The following minimum direct gap, lattice parameter a and effective electron mass of 6 crystals of space group P4/nmm that contain oxygen were calculated with SIESTA at the vdW-DF-cx level. Unlike the other columns, the mean atomic mass follows directly from the formula.

```
crystal  minimum direct gap (eV)  a (Å)  electron mass (mₑ)  mean atomic mass (u)
YClO                       4.973   3.88                 0.6                 46.79
BaO                        3.366   4.65                 0.7                 76.66
LaIO                       3.224   4.15                 0.9                 93.94
PbO                        1.955   4.08                 0.3                111.60
ZnGeO2                     1.716   3.78                 0.5                 42.50
LiBiSO                     1.450   3.94                 0.3                 65.99
```

A larger lattice parameter a generally goes with a higher mean atomic mass across these crystals. The tendency does not hold for BaO and PbO. With a larger lattice parameter a (4.65 Å against 4.08 Å), BaO still has a lower mean atomic mass (76.66 u against 111.60 u). The lattice parameters a span 3.78 Å (ZnGeO2) to 4.65 Å (BaO).